This table brings together 6 crystals of space group C222 that contain gold and their lattice parameter b, minimum optical phonon frequency and maximum zone-centre phonon frequency without LO shift. The numbers come from SevenNet-l3i5 calculations run in SevenNet.

```
crystal     b (Å)  min. optical phonon at Γ (cm⁻¹)  max. phonon at Γ, no LO shift (cm⁻¹)
In8CdAu   11.6863                            21.28                                 127.2
In8AuSb   11.9296                            22.18                                 118.0
AuHgGe8   11.1680                            24.73                                 181.0
In2AuSn2  11.8786                            25.63                                 121.6
CuAuSn8   11.7594                            28.54                                 132.4
NiAuSn8   11.7740                            30.13                                 129.9
```

A larger lattice parameter b mostly goes with a lower maximum zone-centre phonon frequency without LO shift in this table, although the trend is not strict. Not all crystals follow this pattern. The lattice parameter b is larger for CuAuSn8 (11.7594 Å) than for In8CdAu (11.6863 Å), whereas the maximum zone-centre phonon frequency without LO shift of CuAuSn8 (132.4 cm⁻¹) is higher than that of In8CdAu (127.2 cm⁻¹). Of all the crystals in the table, In8AuSb has the largest lattice parameter b at 11.9296 Å, while AuHgGe8 has the smallest lattice parameter b at 11.1680 Å. On average, the lattice parameter b is 11.8315 Å for the 3 crystals that contain indium and 11.5671 Å for the rest.